This table gives calculated values of the maximum zone-centre phonon frequency without LO shift and degree of spin polarisation near the Fermi level for 7 crystals with the Heusler structure. All calculations were carried out with PBEsol in GPAW 26.7.0.

| crystal | max. phonon at Γ, no LO shift (cm⁻¹) | degree of spin polarisation (%) |
|---|---|---|
| MnAg2Si | 189.1 | 27 |
| MnNi2Si | 288.3 | 30 |
| AgPd2Ru | 193.0 | 36 |
| Fe2ReSi | 300.9 | 64 |
| Fe2CoRh | 224.0 | 69 |
| VAlCo2 | 362.9 | 83 |
| MnFe2Si | 351.2 | 98 |

At the top of the range for maximum zone-centre phonon frequency without LO shift is VAlCo2, with 362.9 cm⁻¹. At the bottom is MnAg2Si, with 189.1 cm⁻¹. On the whole, the maximum zone-centre phonon frequency without LO shift is higher where the degree of spin polarisation near the Fermi level is higher. AgPd2Ru and MnNi2Si go against this tendency. The degree of spin polarisation near the Fermi level is higher for AgPd2Ru (36 %) than for MnNi2Si (30 %), whereas the maximum zone-centre phonon frequency without LO shift of AgPd2Ru, 193.0 cm⁻¹, is lower than that of MnNi2Si, 288.3 cm⁻¹.